Using VASP with PBEsol, we calculated the formation energy and volume per atom of 10 crystals of space group R3. The table summarises these values. The mean atomic mass follows from the formula and does not depend on the calculations. It is worth remembering that not all crystals considered here are known to be makeable. Calculations of this kind cannot settle that, and some exist only on paper.

| crystal | formation energy (eV/atom) | mean atomic mass (u) | volume per atom (Å³) |
|---|---|---|---|
| Li2SbAsO6 | -1.73 | 30.7 | 10.502 |
| Zn2Cd2GeSn3O12 | -1.56 | 48.8 | 11.804 |
| NaHgAs3O6 | -1.13 | 49.5 | 18.720 |
| TiAlBi2O6 | -2.15 | 58.9 | 11.601 |
| Ni3PtSi4 | -0.46 | 60.4 | 12.025 |
| RbLiBi2O6 | -1.15 | 60.6 | 14.174 |
| Ti2GaCuSe6 | -0.73 | 70.3 | 20.026 |
| IrRu3Ge4 | -0.28 | 98.2 | 14.290 |
| GePb6C5 | 1.35 | 114.7 | 20.181 |
| Al3Pt4Ge | -0.85 | 116.7 | 14.657 |

Crystals with a higher formation energy mostly have a larger volume per atom as well, although this is a tendency rather than a strict rule. Not every pair follows this. Although Ni3PtSi4 has a higher formation energy than NaHgAs3O6 (-0.46 eV/atom against -1.13 eV/atom), its volume per atom is smaller (12.025 Å³ against 18.720 Å³).

Likewise, IrRu3Ge4 and Ti2GaCuSe6 do not follow the tendency. With -0.28 eV/atom, the formation energy of IrRu3Ge4 is higher than the -0.73 eV/atom of Ti2GaCuSe6, but its volume per atom of 14.290 Å³ is smaller than the 20.026 Å³ found for Ti2GaCuSe6. Although NaHgAs3O6 and RbLiBi2O6 share nearly the same formation energy, -1.13 eV/atom and -1.15 eV/atom, they differ clearly in volume per atom, which is 18.720 Å³ for NaHgAs3O6 and 14.174 Å³ for RbLiBi2O6. The volume per atom ranges from 10.502 Å³ for Li2SbAsO6 up to 20.181 Å³ for GePb6C5.